# Formation energy, elastic constant C33 and elastic constant C12 of crystals of space group I4/mmm that contain arsenic

Here we compare 9 crystals of space group I4/mmm that contain arsenic. For each one the table gives the formation energy, elastic constant C33 and elastic constant C12. The values come from PBEsol calculations in the unnamed plane-wave code.

| crystal | formation energy (eV/atom) | C33 (GPa) | C12 (GPa) |
|---|---|---|---|
| WAs2 | 0.1770 | 65.97 | 72.14 |
| ZrPd7As2 | -0.5618 | 201.23 | 134.08 |
| ScPd7As2 | -0.5982 | 206.18 | 133.77 |
| Sc2Ga2As3N | -0.6539 | 194.52 | 52.90 |
| SrVAs2 | -0.7161 | 120.75 | 66.42 |
| LaFe2As2 | -0.7351 | 102.13 | 87.54 |
| YSc2InAs4 | -0.9955 | 154.44 | 35.61 |
| Ba8As4H2O | -1.2024 | 83.00 | 23.36 |
| Ca4As2O | -1.7595 | 117.24 | 22.46 |

The elastic constant C12 and the formation energy tend to rise together. A higher elastic constant C12 usually goes with a higher formation energy. An exception is ScPd7As2 against WAs2. Its elastic constant C12 is higher (133.77 GPa against 72.14 GPa), yet its formation energy is lower (-0.5982 eV/atom against 0.1770 eV/atom). Ca4As2O shows the lowest formation energy, -1.7595 eV/atom. WAs2 shows the highest, 0.1770 eV/atom.